# Table of band gap and shear modulus for crystals that contain oxygen

The following values of band gap and shear modulus for 6 crystals that contain oxygen are calculated, not measured. The calculations used PBEsol as implemented in Quantum ESPRESSO 7.5.

```json
[
  {"crystal": "ZrHfSi2O8", "structure": "I-4m2", "band gap (eV)": 4.8, "shear modulus (GPa)": 105.41},
  {"crystal": "NaHO", "structure": "Pbcm", "band gap (eV)": 3.4, "shear modulus (GPa)": 18.68},
  {"crystal": "KRhO2", "structure": "R-3m", "band gap (eV)": 1.3, "shear modulus (GPa)": 73.19},
  {"crystal": "CO2", "structure": "I-42d", "band gap (eV)": 7.6, "shear modulus (GPa)": 127.01},
  {"crystal": "CdO", "structure": "P4_2/mnm", "band gap (eV)": 0.0, "shear modulus (GPa)": 13.39},
  {"crystal": "MgRh2O4", "structure": "spinel", "band gap (eV)": 1.1, "shear modulus (GPa)": 49.29}
]
```

The band gap ranges from 0.0 eV for CdO to 7.6 eV for CO2. Crystals with a higher shear modulus generally have a larger band gap as well, though not without exception. The tendency does not hold for KRhO2 and NaHO. Although KRhO2 has a higher shear modulus (73.19 GPa, against 18.68 GPa for NaHO), its band gap of 1.3 eV is smaller than the 3.4 eV of NaHO.